## Films with (111) faces and their calculated net spin moment per atom, mean nearest-neighbour distance, surface energy and density of states near the Fermi level

The table below lists the net spin moment per atom, mean nearest-neighbour distance, surface energy and density of states near the Fermi level of 6 films with (111) faces, calculated with PBE in Quantum ESPRESSO.

| crystal | crystal structure | film | net moment per atom (μB) | mean nearest-neighbour distance (Å) | surface energy (J/m²) | DOS within 0.2 eV of the Fermi level (states/eV per atom) |
|---|---|---|---|---|---|---|
| NiPt3(111) | Cu3Au type | 6.7 Å | 0.44 | 2.6983 | 1.632 | 1.8 |
| Co3W(111) | Cu3Au type | 4.1 Å | 0.50 | 2.3979 | 2.492 | 1.2 |
| VAg3(111) | Cu3Au type | 4.8 Å | 0.88 | 2.7981 | 0.914 | 1.1 |
| MnZn3(111) | Cu3Au type | 6.6 Å | 0.92 | 2.6800 | 1.035 | 0.6 |
| Co(111) | fcc | 10.2 Å | 1.71 | 2.4507 | 2.122 | 1.1 |
| GaFe3(111) | Cu3Au type | 8.4 Å | 1.82 | 2.5290 | 1.847 | 0.9 |

On the whole, the mean nearest-neighbour distance is smaller where the surface energy is higher. NiPt3(111) departs from this tendency: its surface energy is higher than that of MnZn3(111) (1.632 J/m² against 1.035 J/m²), yet its mean nearest-neighbour distance is larger (2.6983 Å against 2.6800 Å). Of the crystals in the table, Co3W(111) has the highest surface energy (2.492 J/m²) and VAg3(111) the lowest (0.914 J/m²).